The density of states near the Fermi level and surface energy of 14 films with (11-20) faces are tabulated below. I obtained them from calculations with PBE, carried out in the unnamed plane-wave code.

\begin{tabular}{lrrrr}
\hline
crystal & crystal structure & film & DOS within 0.2 eV of the Fermi level (states/eV per atom) & surface energy (J/m²) \\
\hline
Nb2WCN2(11-20) & P3m1 & 8.8 Å & 0.5 & 3.0 \\
RuBiO3(11-20) & R3c & 5.8 Å & 0.7 & 0.7 \\
Mg2Sn2As3(11-20) & R3m & 6.1 Å & 0.3 & 0.5 \\
Nb3CN2(11-20) & P-6m2 & 6.0 Å & 0.6 & 2.7 \\
Ba2AuPtAs2(11-20) & P-6m2 & 6.7 Å & 0.8 & 0.7 \\
Hf3NbC4(11-20) & R-3m & 4.9 Å & 0.4 & 3.5 \\
MoSiC2(11-20) & P3m1 & 4.7 Å & 0.5 & 1.9 \\
Al2AsP(11-20) & R-3m & 12.7 Å & 0.3 & 0.8 \\
InCu2Sb(11-20) & P-6m2 & 12.6 Å & 0.4 & 0.7 \\
FeCo(11-20) & R-3m & 5.1 Å & 1.2 & 2.4 \\
NbSiC2(11-20) & P3m1 & 6.4 Å & 0.3 & 1.9 \\
Al4CoAg(11-20) & R-3m & 6.2 Å & 0.6 & 1.2 \\
NaCu4Sb2(11-20) & R-3m & 6.4 Å & 0.4 & 0.6 \\
Cu2TeSe(11-20) & P-6m2 & 6.1 Å & 0.6 & 0.3 \\
\hline
\end{tabular}

Surface energy and density of states near the Fermi level do not appear to be related in any obvious way here.